The table below collects the band gap, electron affinity and surface energy of 14 films that contain nitrogen, all of them calculated with PBE in Quantum ESPRESSO 7.5.

```
crystal          crystal structure    film  band gap (eV)  electron affinity (eV)  surface energy (J/m²)
ScInN2(010)                   Cmmm  18.3 Å          0.339                    3.51                   0.90
GaInN2(110)                  I-42d   5.1 Å          0.628                    4.55                   1.47
MgZrN2(11-20)                 R-3m   6.4 Å          1.696                    2.30                   2.20
Y2ScInN4(010)                   Cm   8.4 Å          0.822                    2.61                   2.00
ScAl2N3(0001)                P-3m1  12.7 Å          2.627                    1.45                   0.74
ZnGeN2(11-20)                  R3m   6.4 Å          0.721                    4.89                   1.08
ScAlGaN3(010)                 Imm2   6.6 Å          1.871                    2.62                   0.93
Sc4InN5(001)                  I4/m   6.8 Å          1.235                    2.71                   1.07
Si2CN4(100)                   Aea2  13.8 Å          3.756                    2.83                   1.20
AlN(0001)                 P6_3/mmc  14.6 Å          3.192                    2.01                   0.76
InN(110)               zinc blende  16.1 Å          0.245                    4.89                   1.27
GaInAsN(11-20)                 R3m   7.4 Å          0.209                    4.38                  -0.10
LaCuNCl(11-20)                 R3m   8.0 Å          1.708                    1.83                   0.51
YSc2AlN4(11-20)                R3m   8.0 Å          1.652                    1.97                   2.14
```

Of the crystals listed, Si2CN4(100) has the largest band gap, 3.756 eV, and GaInAsN(11-20) the smallest, at 0.209 eV. The electron affinity and the band gap tend to run in opposite directions: where the electron affinity is larger, the band gap is mostly smaller. Compare Si2CN4(100) and YSc2AlN4(11-20). Although the electron affinity of Si2CN4(100) is larger (2.83 eV against 1.97 eV), its band gap (3.756 eV) is larger than the 1.652 eV of YSc2AlN4(11-20). Among the 6 crystals that contain indium, the band gap is 0.580 eV on average, while the remaining crystals give a mean of 2.153 eV.